The table lists 9 crystals with the Heusler structure that contain platinum with their lattice parameter a, minimum optical phonon frequency and formation energy, calculated with SevenNet-0 in SevenNet.

| crystal | a (Å) | min. optical phonon at Γ (cm⁻¹) | formation energy (eV/atom) |
|---|---|---|---|
| GaPt2W | 6.35 | −38.73 | −0.23 |
| GaPt2Re | 6.32 | 28.45 | 0.00 |
| BeAgPt2 | 6.19 | 76.71 | −0.11 |
| FePt2Ir | 6.16 | 108.16 | 0.09 |
| BePt2Ge | 6.08 | −181.05 | −0.33 |
| BeGaPt2 | 5.99 | −155.90 | −0.60 |
| TiNi2Pt | 5.94 | 95.33 | −0.54 |
| Al2CoPt | 5.93 | 65.42 | −0.79 |
| BePt2Si | 5.92 | 72.29 | −0.55 |

FePt2Ir has the highest formation energy (0.09 eV/atom) and Al2CoPt the lowest formation energy (−0.79 eV/atom). The formation energy and the lattice parameter a tend to increase together. An exception is FePt2Ir: its formation energy is higher than that of GaPt2W (0.09 eV/atom against −0.23 eV/atom), yet its lattice parameter a is smaller (6.16 Å against 6.35 Å). A negative value in the phonon frequency table is to be read as an imaginary frequency. This means the structure is not stable as given.